Table of defect formation energy and maximum shift of a host atom for point defects in crystals that contain carbon

Listed below are 8 point defects in crystals that contain carbon with their defect formation energy and maximum shift of a host atom, as obtained from PET-OMAD-S calculations in UPET 0.3.1.

| crystal | crystal structure | defect | defect formation energy (eV) | max. shift of a host atom (Å) |
|---|---|---|---|---|
| HfTi5C3N3 | Pm | N-on-C antisite (site 2 of 3), cell of 24 atoms | −2.1 | 0.03 |
| V2AlC | P6_3/mmc | N interstitial, cell of 33 atoms | −0.4 | 0.16 |
| ZrHfC2 | P4/mmm | C vacancy (next to 4 Hf and 2 Zr), cell of 31 atoms | 1.3 | 0.10 |
| Ti2CO | R-3m | C vacancy, cell of 27 atoms | 2.3 | 0.06 |
| Ti3AlC | Pm-3m | C vacancy, cell of 34 atoms | 2.4 | 0.04 |
| TaNbCN | R3m | Nb vacancy, cell of 27 atoms | 2.5 | 0.10 |
| TaNbC | P3m1 | C vacancy, cell of 26 atoms | 2.5 | 0.07 |
| ZrTaC2 | R-3m | Ta vacancy, cell of 27 atoms | 6.9 | 0.09 |

Among the listed crystals, the defect formation energy of the Ta vacancy in ZrTaC2 is highest and that of the N-on-C antisite in HfTi5C3N3 is lowest, with 6.9 eV and −2.1 eV respectively. Within this set of crystals, the defect formation energy cannot be inferred from the maximum shift of a host atom, since no clear connection between the two is present. The average defect formation energy differs between the 3 crystals that contain tantalum (4.0 eV) and the rest of the table (0.7 eV). The defect energies are calculated for neutral defects, with atoms exchanged with the pure elements.